We calculated the minimum direct gap, formation energy and volume per atom of 11 crystals that contain phosphorus with PBEsol in Quantum ESPRESSO 7.5 and list the results below.

```
crystal     structure  minimum direct gap (eV)  formation energy (eV/atom)  volume per atom (Å³)
AlGa2P3        P6_3mc                      1.5                       −0.46                 20.23
Ga2InP3            Cm                      1.1                       −0.32                 21.74
GaPO4          P3_121                      4.7                       −2.19                 12.88
Zn3P2        P4_2/nmc                      0.2                       −0.16                 17.82
AlBPN          Pmc2_1                      0.9                       −0.63                 11.52
B4As2PN         P-42m                      0.4                       −0.04                 10.94
Mg3P2           Pn-3m                      1.1                       −0.47                 21.40
GaIn4P5          Imm2                      0.7                       −0.24                 24.21
CsTlP2S6         Imm2                      1.6                       −0.53                 26.80
AlIn6As2P5        R3m                      0.3                       −0.23                 25.36
Al2Ga3InP6       P3m1                      1.2                       −0.41                 21.05
```

Among these crystals, the minimum direct gap is largest for GaPO4 (4.7 eV) and smallest for Zn3P2 (0.2 eV). The minimum direct gap broadly decreases as the formation energy increases across the table. One departure from this trend concerns AlGa2P3 and AlBPN. Although the formation energy of AlGa2P3 is higher (−0.46 eV/atom versus −0.63 eV/atom), its minimum direct gap is larger (1.5 eV versus 0.9 eV). The 5 crystals that contain gallium have a mean minimum direct gap of 1.8 eV, the others one of 0.8 eV.